None of the values in this table are measured. The maximum atomic spin moments of these 18 crystals that contain oxygen come from PBE calculations carried out in Quantum ESPRESSO. The crystal structures were relaxed beforehand with a different method, PBEsol. The mean atomic mass follows from the formula of each crystal and was not calculated. These results do not tell us whether each crystal can be made. Some of them exist only as calculations.

| crystal | structure | max. spin moment of an atom (μB) | mean atomic mass (u) |
|---|---|---|---|
| ScTiAl2O6 | R3 | 0.7 | 24.3 |
| Sc2AlFeO6 | R-3 | 3.8 | 26.9 |
| CrNiO4 | Cmcm | 1.4 | 29.1 |
| CrCoO4 | Cmcm | 0.3 | 29.2 |
| Mn2FeCuO6 | R3 | 3.4 | 32.5 |
| HfTi2VO8 | Cmmm | 0.7 | 37.8 |
| Ca2MgOsO6 | Fm-3m | 0.8 | 39.1 |
| V3IrO8 | C2/m | 0.6 | 39.4 |
| CuAs2O4 | P4_2/mbc | 0.6 | 39.6 |
| Ni3TeO6 | R3 | 1.5 | 40.0 |
| Y2Fe2S3O3 | P-4m2 | 1.7 | 43.4 |
| SrRuO3 | I4/mcm | 0.9 | 47.3 |
| Hf2TiVO8 | C2/m | 0.8 | 48.6 |
| Ba2TiRuO6 | Pmm2 | 0.3 | 52.0 |
| Ba2FeWO6 | Fm-3m | 3.5 | 61.0 |
| BaRu2PbO6 | I-42m | 0.9 | 64.3 |
| Cd2Re2O7 | Fd-3m | 0.3 | 64.5 |
| FeRuBi2O6 | C2/m | 3.0 | 67.1 |

Sorting the table by mean atomic mass does not put the maximum atomic spin moment in any recognisable order. The 5 crystals that contain iron have a mean maximum atomic spin moment of 3.1 μB. For the others the mean is 0.8 μB.